# Minimum direct gap, ionisation energy and electron affinity across films that contain nitrogen

The table below holds calculated values of minimum direct gap, ionisation energy and electron affinity for 17 films that contain nitrogen. All of them come from PBE runs in CP2K 2026.2. All structures were relaxed with PBEsol before these calculations.

```
crystal	crystal structure	film	minimum direct gap (eV)	ionisation energy (eV)	electron affinity (eV)
YSc2N3(110)	I4/mmm	4.6 Å	0.351	2.90	2.55
Y2Sc3N5(010)	Immm	4.7 Å	0.524	3.05	2.52
YAl2N3(110)	Cmc2_1	15.0 Å	2.196	3.69	1.50
Sc3InN4(010)	C2/m	8.0 Å	0.456	3.77	3.31
YSc3InN5(010)	Imm2	9.2 Å	0.819	3.77	2.98
Sc3In2N5(010)	Immm	6.9 Å	0.888	4.07	3.18
Sc2GaN3(10-10)	P-3m1	10.8 Å	1.280	4.30	3.21
AlN(110)	rock salt	21.5 Å	1.293	4.53	3.24
ScAl2InN4(11-20)	P3m1	8.3 Å	1.474	4.75	3.28
InBAsN(11-20)	R3m	3.5 Å	1.783	5.07	3.34
GaInN2(010)	Pmc2_1	11.7 Å	0.576	5.11	4.54
In5P3N2(100)	Imm2	7.8 Å	0.991	5.22	4.33
CsReN2F2(001)	C2/c	6.1 Å	1.761	5.38	3.62
Sc5Al5In10P4N16(010)	–	8 Å, P at the surface	1.232	5.62	4.40
GaN(10-10)	–	8 Å, Ga at the surface	1.676	5.65	3.99
AlGa2N3(010)	Imm2	14.2 Å	2.218	5.84	3.73
Al3Ga2P4N(010)	Cm	3.7 Å	2.357	6.04	3.68
```

In most pairs of crystals, the one with the higher ionisation energy also has the larger electron affinity. Compare Al3Ga2P4N(010) with GaInN2(010): Al3Ga2P4N(010) has the higher ionisation energy (6.04 eV versus 5.11 eV) but the smaller electron affinity (3.68 eV versus 4.54 eV). Sc2GaN3(10-10) and Sc3InN4(010) form one more exception. Sc2GaN3(10-10) has the higher ionisation energy, 4.30 eV against 3.77 eV, but the electron affinity of Sc2GaN3(10-10), at 3.21 eV, is smaller than the 3.31 eV we find for Sc3InN4(010). Of all entries, GaInN2(010) reaches the largest electron affinity (4.54 eV), while YAl2N3(110) stays at the smallest (1.50 eV). We split the table: the 4 crystals that contain yttrium average 2.39 eV in electron affinity, the others 3.68 eV.